## Mean nearest-neighbour distance and formation energy for a set of crystals that contain sulfur

For 8 crystals that contain sulfur, we calculated the mean nearest-neighbour distance and formation energy with LDA as implemented in SIESTA 5.4.2.

| crystal | structure | mean nearest-neighbour distance (Å) | formation energy (eV/atom) |
|---|---|---|---|
| P3Se2S | P-3m1 | 2.59 | 0.163 |
| Cu2ZnSnS4 | Ama2 | 2.28 | -0.462 |
| TiSn3Se4S4 | C2/m | 2.54 | -0.622 |
| BiSbS2I2 | Pmn2_1 | 2.79 | -0.694 |
| Li2MnSnS4 | I-42m | 2.35 | -0.923 |
| NaLi2S3 | Amm2 | 2.40 | -1.043 |
| Sc4S3N | Pm-3m | 2.48 | -2.196 |
| Sr4SO3 | Pm-3m | 2.67 | -2.831 |

The largest mean nearest-neighbour distance in the table belongs to BiSbS2I2, at 2.79 Å, and the smallest mean nearest-neighbour distance to Cu2ZnSnS4, at 2.28 Å. We find no clear link between the formation energy and the mean nearest-neighbour distance in this set.